# Outward shift of the neighbours and maximum shift of a host atom of palladium vacancies in crystals that contain palladium

The table below lists outward shift of the neighbours and maximum shift of a host atom for 8 palladium vacancies in crystals that contain palladium, all calculated with EAM in LAMMPS 22 Jul 2025.

| crystal | crystal structure | defect | mean outward shift of neighbours (Å) | max. shift of a host atom (Å) |
|---|---|---|---|---|
| Cu4Pd | I4/m | Pd vacancy, cell of 29 atoms | -0.078 | 0.13 |
| Co2PdPt | Cmmm | Pd vacancy, cell of 31 atoms | -0.062 | 0.09 |
| Fe6PdPt | P4/mmm | Pd vacancy, cell of 31 atoms | -0.052 | 0.08 |
| CoPd | R-3m | Pd vacancy, cell of 31 atoms | -0.047 | 0.06 |
| Pd4Pt | R-3m | Pd vacancy (next to 12 Pd), cell of 34 atoms | -0.038 | 0.05 |
| AuPd3 | Cu3Au type | Pd vacancy, cell of 31 atoms | -0.037 | 0.04 |
| AuPd | R-3m | Pd vacancy, cell of 31 atoms | -0.031 | 0.04 |
| Ag3Pd | Cu3Au type | Pd vacancy, cell of 31 atoms | -0.018 | 0.02 |

Between the Pd vacancy in Ag3Pd, at 0.02 Å, and the Pd vacancy in Cu4Pd, at 0.13 Å, lie all other maximum shifts of a host atom of the table. A larger maximum shift of a host atom goes, on the whole, with a smaller outward shift of the neighbours.